## Table of volume per atom and density of states near the Fermi level for crystals that contain tungsten

In this exercise we work with 13 crystals that contain tungsten, whose volume per atom and density of states near the Fermi level were computed at the PBE level in VASP. The mean atomic mass is not a calculated result: it follows directly from the formula.

| crystal | volume per atom (Å³) | DOS within 0.2 eV of the Fermi level (states/eV per atom) | mean atomic mass (u) |
|---|---|---|---|
| NbWO5 (I4mm) | 18.7 | 0.3 | 51 |
| NbW2Mo (Pmmm) | 16.5 | 0.4 | 139 |
| TiAgRuW (P4mm) | 16.2 | 0.6 | 110 |
| TiAl2W (P4/mmm) | 15.8 | 0.7 | 71 |
| Ru6WMo (P-6m2) | 14.3 | 1.0 | 111 |
| ZnWF6 (R-3) | 14.3 | 1.7 | 45 |
| TaW2Si6 (C2/m) | 14.0 | 0.2 | 80 |
| W2MoSi6 (C2/m) | 13.7 | 0.1 | 70 |
| TiWO4 (Cmmm) | 11.1 | 0.6 | 49 |
| Ta3WC2N2 (Cm) | 11.0 | 0.4 | 97 |
| NbCr2WN2 (P4mm) | 11.0 | 0.4 | 68 |
| WC (rock salt) | 10.5 | 0.5 | 98 |
| W2MoN3 (Immm) | 10.3 | 0.6 | 84 |

Of all entries, NbWO5 shows the largest volume per atom (18.7 Å³), while W2MoN3 shows the smallest (10.3 Å³). Within this table, mean atomic mass and volume per atom show no clear relation. If only the 3 crystals that contain nitrogen are taken, the mean volume per atom is 10.8 Å³. Without them it is 14.5 Å³.